Table of distance to the site's neighbours and change in volume per atom for point defects in crystals that contain gold

For 12 point defects in crystals that contain gold, distance to the site's neighbours and change in volume per atom were computed using PBEsol in VASP 6.6.1, and the results are collected below.

| crystal | crystal structure | defect | mean distance to neighbours (Å) | change in volume (%) |
|---|---|---|---|---|
| In2Ag9Au | P4/mmm | Pb-doped, cell of 24 atoms | 2.97 | 1.5 |
| InAuTe2 | R3m | Ag-doped, cell of 28 atoms | 2.73 | 0.2 |
| AgAu2 | Immm | 10% Ga | 2.85 | −0.4 |
| Au2Pb | cubic Laves | 25% Bi | 3.33 | 0.0 |
| Au5Sn | R32 | Ga-doped, cell of 24 atoms | 2.88 | −1.4 |
| Cu5AuSn6 | P-3m1 | 16.7% Sb | 2.76 | 0.5 |
| MgTiAu2Ge2 | R3m | 25% Sb | 2.77 | 3.6 |
| InAu3 | Pmmn | 12.5% Sn | 2.96 | 0.3 |
| InAgAu | half-Heusler | Sn-doped, cell of 24 atoms | 2.74 | 0.0 |
| Na4Au2SeC | Amm2 | P-doped, cell of 32 atoms | 2.74 | 2.6 |
| YAuO2 | P6_3/mmc | Al-doped, cell of 32 atoms | 1.99 | −4.3 |
| Au5Sb | R32 | Ge-doped, cell of 24 atoms | 2.90 | −1.6 |

Within this set, the change in volume per atom cannot be read off from the distance to the site's neighbours.